Band gaps of crystals of space group P3m1 that contain sulfur

Using VASP with revTPSS, we obtained the band gaps of 9 crystals of space group P3m1 that contain sulfur, listed below. The crystal structures were relaxed beforehand with PBE. The mean atomic mass comes from the formula alone and needs no calculation.

| crystal | band gap (eV) | mean atomic mass (u) |
|---|---|---|
| Mg3Cd3Se2S4 | 1.408 | 58 |
| Mg2SeS | 3.026 | 40 |
| Co2Pd2Te2SeS | 0.000 | 87 |
| Ba2SO | 2.501 | 81 |
| Ni2Pd2Te2SeS | 0.000 | 87 |
| Pd2Pt2Te2SeS | 0.000 | 121 |
| Cd3Hg3Se2S4 | 0.000 | 102 |
| MgZn2Cd3Se2S4 | 1.446 | 65 |
| Be3Cd3Se2S4 | 1.069 | 54 |

As a general tendency, the band gap is smaller in crystals whose mean atomic mass is higher. For Ba2SO and Be3Cd3Se2S4 the pattern is reversed: Ba2SO leads in mean atomic mass (81 u against 54 u), yet its band gap is larger (2.501 eV against 1.069 eV). On average, the band gap is 0.000 eV for the 3 crystals that contain tellurium and 1.575 eV for the others.